Scope: 16 crystals of space group P-6m2. Quantities: minimum direct gap, effective electron mass and mean nearest-neighbour distance. All were calculated with PBEsol in VASP 6.6.1.

| crystal | minimum direct gap (eV) | electron mass (mₑ) | mean nearest-neighbour distance (Å) |
|---|---|---|---|
| AlGaIn2S6 | 0.381 | 0.1 | 2.429 |
| NaLi2CuS2 | 0.569 | 0.1 | 2.553 |
| LuGaIn2O6 | 1.469 | 0.2 | 2.067 |
| RbCdHCO3 | 0.933 | 0.3 | 1.693 |
| RbZnCO3F | 0.995 | 0.4 | 1.726 |
| Y2GaInO6 | 2.614 | 0.4 | 2.059 |
| CsCdCO3F | 1.402 | 0.4 | 1.837 |
| RbCdCO3F | 1.665 | 0.4 | 1.789 |
| KCdCO3F | 1.872 | 0.4 | 1.763 |
| K2Be2AsP | 0.944 | 0.4 | 2.578 |
| Cs6CuAuO2 | 1.494 | 0.5 | 2.998 |
| SrSn2PbO6 | 2.518 | 0.5 | 2.234 |
| SnSiO4 | 2.777 | 0.5 | 1.688 |
| Sc2AlInO6 | 2.715 | 0.5 | 1.999 |
| RbCaCO3F | 4.395 | 0.6 | 1.793 |
| GaTlBi2O6 | 1.921 | 3.3 | 2.119 |

Crystals with a larger effective electron mass mostly have a larger minimum direct gap as well. Cs6CuAuO2 and Y2GaInO6 do not fit. With 0.5 mₑ against 0.4 mₑ, Cs6CuAuO2 has the larger effective electron mass. Its minimum direct gap, 1.494 eV, is nonetheless smaller than that of Y2GaInO6, 2.614 eV.

Caveat: a calculated result does not mean the crystal can be made. Some of these crystals exist only on paper.